**Band gap and electron affinity in a set of films with (100) faces that contain selenium**

The table covers 6 films with (100) faces that contain selenium. Its columns give the band gap and electron affinity, computed with LDA in PySCF. Structural relaxation was done first, with r2SCAN, not with the method used for the values here.

```
crystal        crystal structure    film  band gap (eV)  electron affinity (eV)
Cd2SeS(100)               P4/nmm   4.0 Å          0.795                     4.6
Pb7SeS6(100)                C2/m   8.6 Å          0.552                     4.4
Ag3PSe4(100)              Pmn2_1  11.8 Å          0.726                     4.7
SnPb2Se3(100)             I4/mmm   8.6 Å          0.794                     4.1
Pb2SeS(100)               P4/nmm   6.4 Å          0.656                     4.2
Pb5SeS4(100)                C2/m  18.5 Å          0.536                     4.2
```

There is no clear link between electron affinity and band gap in this table.